# Table of mean nearest-neighbour distance, minimum optical phonon frequency and elastic constant C44 for crystals that contain selenium

The following 19 crystals that contain selenium were calculated with PET-MAD-S 1.6+D3(BJ). The program was UPET. The table shows their mean nearest-neighbour distance, minimum optical phonon frequency and elastic constant C44. One column differs in kind. The mean atomic mass follows from the formula and is not a calculated result.

<table>
<tr><th>crystal</th><th>structure</th><th>mean nearest-neighbour distance (Å)</th><th>min. optical phonon at Γ (cm⁻¹)</th><th>C44 (GPa)</th><th>mean atomic mass (u)</th></tr>
<tr><td>Rb4SrSe2F2</td><td>P4/mmm</td><td>2.8617</td><td>-47.4</td><td>9.1</td><td>69.5</td></tr>
<tr><td>Mo4Te3Se5</td><td>P3m1</td><td>2.5798</td><td>12.6</td><td>12.2</td><td>96.8</td></tr>
<tr><td>Hf4SeS7</td><td>P3m1</td><td>2.5510</td><td>14.4</td><td>8.2</td><td>84.8</td></tr>
<tr><td>GaInTeSe</td><td>P3m1</td><td>2.6329</td><td>18.5</td><td>10.0</td><td>97.8</td></tr>
<tr><td>Zr2HfSe3S3</td><td>P3m1</td><td>2.5988</td><td>19.9</td><td>9.4</td><td>77.1</td></tr>
<tr><td>Ga2In2Se3S</td><td>P3m1</td><td>2.5278</td><td>20.2</td><td>10.7</td><td>79.8</td></tr>
<tr><td>In4SeS3</td><td>P3m1</td><td>2.5522</td><td>21.3</td><td>10.1</td><td>79.3</td></tr>
<tr><td>Cu2AgPSe4</td><td>I-42m</td><td>2.3351</td><td>23.0</td><td>22.0</td><td>72.7</td></tr>
<tr><td>ZnPbSe2</td><td>R3m</td><td>2.5758</td><td>25.1</td><td>5.2</td><td>107.6</td></tr>
<tr><td>Zn2Cd3Se2S3</td><td>R3m</td><td>2.4509</td><td>27.1</td><td>16.5</td><td>72.2</td></tr>
<tr><td>ZnHgSeS</td><td>R3m</td><td>2.4442</td><td>29.2</td><td>18.3</td><td>94.3</td></tr>
<tr><td>Bi2TeSeS</td><td>R3m</td><td>2.9457</td><td>38.2</td><td>21.9</td><td>131.3</td></tr>
<tr><td>MgScSe2I</td><td>I-4m2</td><td>2.6564</td><td>40.5</td><td>13.3</td><td>70.8</td></tr>
<tr><td>Be3CdSeS3</td><td>P3m1</td><td>2.1402</td><td>49.7</td><td>32.7</td><td>39.3</td></tr>
<tr><td>Ga2TeSe</td><td>R3m</td><td>2.4975</td><td>51.3</td><td>10.1</td><td>86.5</td></tr>
<tr><td>Mg3Te2Se</td><td>I-4m2</td><td>2.6835</td><td>52.8</td><td>21.3</td><td>67.8</td></tr>
<tr><td>GaCu2BSe4</td><td>I-4</td><td>2.2009</td><td>66.5</td><td>49.0</td><td>65.4</td></tr>
<tr><td>Zn2SeS</td><td>P-4m2</td><td>2.3626</td><td>83.1</td><td>44.1</td><td>60.4</td></tr>
<tr><td>NaLiSe</td><td>P4/nmm</td><td>2.7018</td><td>107.6</td><td>20.9</td><td>36.3</td></tr>
</table>

A trend is visible. Crystals with a higher minimum optical phonon frequency mostly show a higher elastic constant C44. Not every pair follows this. ZnPbSe2 has a minimum optical phonon frequency of 25.1 cm⁻¹, and Mo4Te3Se5 one of 12.6 cm⁻¹. The elastic constant C44 of ZnPbSe2 is lower, however, at 5.2 GPa compared with 12.2 GPa.

Negative values in this phonon table should be read as imaginary frequencies. Where such a frequency appears, the structure is not stable in the form given.